### Band gap, mean nearest-neighbour distance and density, computed for crystals that contain copper

Calculations with HSE06 in VASP gave the band gap, mean nearest-neighbour distance and density of 18 crystals that contain copper shown in the table. The mean atomic mass listed for each crystal follows directly from its formula.

```
crystal,band gap (eV),mean nearest-neighbour distance (Å),density (g/cm³),mean atomic mass (u)
Cu2HgSnTe4 (Fmm2),0.46,2.65,6.54,119.6
Cu2HgSnTe4 (Ama2),0.46,2.66,6.54,119.6
CdCu2I4 (I-42m),2.66,2.67,5.14,106.7
AlCuHg2Se4 (I-4),0.87,2.48,6.60,100.9
Cu2HgSnSe4 (I-42m),0.39,2.49,6.35,95.3
Zn2AlCuTe4 (Aem2),1.82,2.60,5.36,91.5
ZnCuAgSnSe4 (P1),0.97,2.49,5.58,83.9
Cu2AgPSe4 (I-42m),1.45,2.34,5.48,72.7
MgCu2GeSe4 (I-4),1.42,2.42,4.90,67.5
ScCuSe2 (I-42d),2.18,2.50,4.49,66.6
CuSiSbS (R3m),1.07,2.29,4.60,61.4
Sr4Cu4Se2SOF4 (I4mm),1.98,2.39,5.40,55.4
CdCu2GeS4 (I-42m),1.72,2.30,4.55,55.0
Cu2S (Pn-3m),2.82,2.15,4.31,53.1
ZnCu2GeS4 (P1),1.63,2.26,4.33,49.2
CuS (zinc blende),0.00,2.24,4.56,47.8
YCuO2 (R-3m),3.98,1.94,5.00,46.1
Mg2ScCuS4 (Pmm2),1.77,2.38,2.67,35.7
```

The data show a general tendency for mean nearest-neighbour distance to increase as mean atomic mass increases. The tendency does not hold for Cu2S compared with Mg2ScCuS4. Although Cu2S has the higher mean atomic mass (53.1 u, against 35.7 u for Mg2ScCuS4), its mean nearest-neighbour distance of 2.15 Å is smaller than the 2.38 Å of Mg2ScCuS4. Among the crystals listed, mean nearest-neighbour distance is largest for CdCu2I4 and smallest for YCuO2, with 2.67 Å and 1.94 Å respectively.